Table of change in volume per atom and maximum gap near the Fermi level for fluorine-doped crystals

Calculations with r2SCAN+D3(BJ)-ATM in the unnamed plane-wave code provide the change in volume per atom and maximum gap near the Fermi level of 11 fluorine-doped crystals, which are given in the table below.

```
crystal,crystal structure,defect,change in volume (%),max. gap near the Fermi level (eV)
KNbO3,Amm2,"F-doped, cell of 40 atoms",-0.51,2.055
Ba2LaRuO6,P-1,"F-doped, cell of 40 atoms",0.38,0.830
KClO3,P2_1/m,"F-doped, cell of 40 atoms",0.41,2.471
ThO2,I4/mmm,"F-doped, −2% biaxial strain in the (001) plane, cell of 24 atoms",0.50,4.651
SrTiO3,cubic perovskite,"F-doped, cell of 40 atoms",0.56,2.374
Ba2LaTaO6,R-3,"F-doped, cell of 30 atoms",0.78,4.265
TiO2,P4_2/mnm,"F-doped, cell of 24 atoms",1.17,2.445
ZnO,wurtzite,"F-doped, cell of 36 atoms",1.68,1.153
Si3GeO8,Cmmm,"F-doped, cell of 48 atoms",1.81,4.025
MgSb2O6,P4_2/mnm,"F-doped, cell of 36 atoms",2.20,1.788
InGaZnO4,R3m,"F-doped, cell of 28 atoms",2.20,1.462
```

In this table, the maximum gap near the Fermi level and the change in volume per atom show no clear relation.